# Calculated mean nearest-neighbour distance, electronic permittivity and formation energy for crystals that contain gallium

This file covers 6 crystals that contain gallium. Their mean nearest-neighbour distance, electronic permittivity and formation energy are results of calculations with PBEsol in VASP, not measured values.

\begin{tabular}{lrrr}
\hline
crystal & mean nearest-neighbour distance (Å) & electronic relative permittivity & formation energy (eV/atom) \\
\hline
Ga4SeS3 (Pm) & 2.34 & 7.714 & -0.56 \\
YGaN2 (I-42d) & 2.04 & 7.372 & -1.01 \\
ScGa2N3 (P3m1) & 1.97 & 6.514 & -0.93 \\
LiGaO2 (Pna2\_1) & 1.88 & 3.330 & -2.10 \\
NbGaF8 (Cmmm) & 1.85 & 2.543 & -2.82 \\
Al3GaH12 (R-3m) & 1.73 & 4.112 & 0.04 \\
\hline
\end{tabular}

Ga4SeS3 shows the largest mean nearest-neighbour distance in the set, 2.34 Å, while Al3GaH12 shows the smallest, 1.73 Å. As a tendency, the mean nearest-neighbour distance is larger for crystals whose electronic permittivity is higher. One case that departs from this is Al3GaH12, whose electronic permittivity of 4.112 exceeds the 3.330 of LiGaO2, while its mean nearest-neighbour distance of 1.73 Å is smaller than the 1.88 Å of LiGaO2.